The table lists distance to the site's neighbours and change in volume per atom for 7 point defects in crystals that contain sulfur. All values are calculated with PET-OMAD-S in UPET.

```
crystal    crystal structure                                                                defect  mean distance to neighbours (Å)  change in volume (%)
Zn2SeS                 P-4m2                                            Te-doped, cell of 32 atoms                             2.58                   2.4
CaCu2S2                P-3m1                                             O-doped, cell of 45 atoms                             2.42                   0.9
Co3S4                  Fd-3m                                                              12.5% Se                             2.30                   2.1
PbS                rock salt                                            As-doped, cell of 32 atoms                             2.93                   0.2
ZnCdSeS                 P3m1  Cl-doped, −1.5% biaxial strain in the (0001) plane, cell of 36 atoms                             2.63                   0.4
MgPb2SeS2              P-3m1                        25% As, +3% biaxial strain in the (0001) plane                             2.86                   0.8
HfSnSe2S2                 Cm                                                              12.5% Cl                             2.75                   0.9
```

Change in volume per atom tends to fall as distance to the site's neighbours rises in this table. An exception is Te-doped Zn2SeS: its distance to the site's neighbours is larger than that of O-doped CaCu2S2 (2.58 Å against 2.42 Å), yet its change in volume per atom is larger (2.4 % against 0.9 %). The largest distance to the site's neighbours belongs to As-doped PbS at 2.93 Å, the smallest distance to the site's neighbours to Co3S4 with 12.5% Se at 2.30 Å.